Maximum atomic spin moment, elastic constant C44 and Young's modulus of crystals of three elements

The values in this table are maximum atomic spin moment, elastic constant C44 and Young's modulus for 6 crystals of three elements, calculated in VASP 6.6.1 at the PBEsol level. The mean atomic mass in the table is not a calculated result. It follows directly from the formula.

| crystal | structure | max. spin moment of an atom (μB) | mean atomic mass (u) | C44 (GPa) | Young's modulus (GPa) |
|---|---|---|---|---|---|
| Fe3RhN | Pm-3m | 2.38 | 56.89 | 87.68 | 258.76 |
| Fe3PdN | Pm-3m | 2.50 | 57.59 | 88.96 | 256.22 |
| Co2CuAg | P-6m2 | 1.65 | 72.32 | 51.35 | 173.31 |
| CdCoAs | P4/nmm | 0.68 | 82.09 | 26.91 | 99.31 |
| ZnCuO2 | P3m1 | 0.53 | 40.23 | 23.64 | 85.96 |
| Rb2NiO2 | I4/mmm | 1.19 | 52.33 | 9.42 | 33.71 |

- The highest elastic constant C44 in the table belongs to Fe3PdN (88.96 GPa), and the lowest to Rb2NiO2 (9.42 GPa).
- The elastic constant C44 and the Young's modulus broadly move together here. A higher elastic constant C44 usually means a higher Young's modulus, though not in every case.
- Fe3PdN goes against this. Its elastic constant C44 is higher than that of Fe3RhN (88.96 GPa against 87.68 GPa), yet its Young's modulus is lower (256.22 GPa against 258.76 GPa).